This table gives calculated values of ionisation energy and minimum direct gap for 10 films with (11-20) faces. The calculations were done with TPSS in VASP. These calculations start from crystal structures that had been relaxed with another method, namely r2SCAN.

| crystal | crystal structure | film | ionisation energy (eV) | minimum direct gap (eV) |
|---|---|---|---|---|
| Zn3SeS2(11-20) | P3m1 | 5.8 Å | 5.90 | 2.521 |
| NaSnP(11-20) | P6_3mc | 7.9 Å | 3.67 | 1.105 |
| TiSi3C4(11-20) | P3m1 | 7.8 Å | 4.60 | 0.837 |
| GeSn2Te2Se(11-20) | P3m1 | 4.3 Å | 4.74 | 1.239 |
| Cd2TeSe(11-20) | P3m1 | 8.9 Å | 5.62 | 1.690 |
| K2PtC2(11-20) | P-3m1 | 10.2 Å | 2.12 | 0.682 |
| LaSeF(11-20) | P6_3/mmc | 8.4 Å | 4.99 | 2.155 |
| Cs2O(11-20) | R-3m | 14.4 Å | 2.06 | 1.053 |
| AlGa2SbAs2(11-20) | P3m1 | 10.3 Å | 4.86 | 1.017 |
| AlBN2(11-20) | P3m1 | 5.7 Å | 5.05 | 2.570 |

The ionisation energy and the minimum direct gap tend to rise together in this table, although not without exception. Not every pair follows this. The minimum direct gap of TiSi3C4(11-20) (0.837 eV) is smaller than that of Cs2O(11-20) (1.053 eV), even though TiSi3C4(11-20) has a higher ionisation energy, 4.60 eV against 2.06 eV.

The mean minimum direct gap is 1.901 eV for the 4 crystals that contain selenium, and 1.211 eV for those that do not. Of the crystals in the table, AlBN2(11-20) has the largest minimum direct gap, at 2.570 eV, and K2PtC2(11-20) has the smallest, at 0.682 eV.